## Crystals of space group P-31m compared by lattice parameter a, density and band gap

The following table collects calculated lattice parameter a, density and band gap for 10 crystals of space group P-31m. We obtain them with PBE in Quantum ESPRESSO 7.5. The formula alone fixes the mean atomic mass, so this column does not depend on the calculations.

\begin{tabular}{lrrrr}
\hline
crystal & a (Å) & density (g/cm³) & mean atomic mass (u) & band gap (eV) \\
\hline
SrGeTeS6 & 6.355 & 3.457 & 53.4 & 0.00 \\
Ag5Pb2O6 & 6.047 & 8.450 & 80.7 & 0.00 \\
SrBi2O6 & 5.641 & 6.671 & 66.8 & 1.15 \\
BaSb2O6 & 5.404 & 5.342 & 53.0 & 2.84 \\
PbSb2O6 & 5.397 & 6.580 & 60.7 & 1.93 \\
SrSb2O6 & 5.367 & 5.211 & 47.5 & 2.75 \\
Ta6CN2 & 5.343 & 15.267 & 125.1 & 0.00 \\
CaSb2O6 & 5.329 & 5.015 & 42.2 & 2.66 \\
W2N & 5.174 & 16.977 & 127.2 & 0.00 \\
CaAs2O6 & 4.939 & 4.362 & 31.8 & 3.15 \\
\hline
\end{tabular}

- The lowest density belongs to SrGeTeS6 (3.457 g/cm³), the highest density to W2N (16.977 g/cm³).
- When we move to crystals whose mean atomic mass is higher, the density mostly becomes higher too.
- The tendency does not hold for SrGeTeS6 and SrSb2O6. Although SrGeTeS6 has a higher mean atomic mass (53.4 u against 47.5 u), its density is lower than that of SrSb2O6 (3.457 g/cm³ against 5.211 g/cm³).
- Although the atoms of SrGeTeS6 are heavier, it is the less dense of the two, because they take up more room: 25.630 Å³ per atom against 15.124 Å³ for SrSb2O6.
- Splitting the table, we find a mean density of 5.947 g/cm³ for the 7 crystals that contain oxygen and of 11.900 g/cm³ for all others.

The band gaps here come from PBE, which usually gives smaller values than measurements do. Volumes from PBE usually come out slightly larger than measured ones, which makes the densities slightly too low.